Shear modulus, minimum optical phonon frequency and elastic constant C12 of crystals of three elements

Each row gives the calculated shear modulus, minimum optical phonon frequency and elastic constant C12 of one of 9 crystals of three elements (PET-MAD-S 1.6, UPET).

| crystal | structure | shear modulus (GPa) | min. optical phonon at Γ (cm⁻¹) | C12 (GPa) |
|---|---|---|---|---|
| HfTa3C4 | P4/mmm | 148 | 72 | 228 |
| TiNb5N6 | R32 | 189 | 187 | 152 |
| ScTaC2 | R-3m | 168 | 151 | 104 |
| Ru3SiGe4 | P3m1 | 37 | 46 | 88 |
| SrCdF4 | P4/nmm | 26 | 50 | 82 |
| Tl2BC2 | I4/mmm | 27 | 44 | 31 |
| W3MoSe12 | P4/mmm | 24 | −70 | 30 |
| GaInP2 | P-4m2 | 39 | 85 | 27 |
| Ge3SeS2 | P-3m1 | 36 | −133 | 26 |

HfTa3C4 has the highest elastic constant C12 in the table, 228 GPa, and Ge3SeS2 the lowest, 26 GPa. Where the minimum optical phonon frequency is higher, the elastic constant C12 tends to be higher too. The trend fails for GaInP2 against Ru3SiGe4. With the higher minimum optical phonon frequency (85 cm⁻¹ against 46 cm⁻¹), GaInP2 has the lower elastic constant C12 (27 GPa against 88 GPa). ScTaC2 and HfTa3C4 form one more exception, as ScTaC2 has the higher minimum optical phonon frequency of the two (151 cm⁻¹ and 72 cm⁻¹) but a lower elastic constant C12 (104 GPa and 228 GPa).

Imaginary phonon frequencies appear in the table with a negative sign. Where they occur, the structure is not stable in this form.